# Calculated net spin moment per atom, mean nearest-neighbour distance and density of crystals that contain tin

Runs with PBE in SIESTA give the net spin moment per atom, mean nearest-neighbour distance and density of 7 crystals that contain tin shown below.

| crystal | structure | net moment per atom (μB) | mean nearest-neighbour distance (Å) | density (g/cm³) |
|---|---|---|---|---|
| CrSnO3 | R3c | 0.000 | 2.0340 | 6.307 |
| CoSnO3 | R-3 | 0.000 | 2.0632 | 6.311 |
| Ba2RuSnO6 | P4/mmm | 0.217 | 2.2166 | 6.909 |
| TiCo2Sn | Heusler | 0.486 | 2.6461 | 8.279 |
| Co3Ag3Sn2 | Pmm2 | 0.593 | 2.6644 | 9.210 |
| FeIr2Sn3 | Cmmm | 0.387 | 2.7288 | 11.005 |
| LaFe3Sn2 | P6/mmm | 1.081 | 2.7807 | 7.656 |

The density ranges from 6.307 g/cm³ for CrSnO3 to 11.005 g/cm³ for FeIr2Sn3. Across the table, densities and mean nearest-neighbour distances mostly rise together. Compare Co3Ag3Sn2 with LaFe3Sn2: the density of Co3Ag3Sn2 is higher at 9.210 g/cm³ (against 7.656 g/cm³), but its mean nearest-neighbour distance of 2.6644 Å is smaller than the 2.7807 Å of LaFe3Sn2. Of the crystals listed, 3 contain oxygen. Their mean density is 6.509 g/cm³, that of the others 9.037 g/cm³.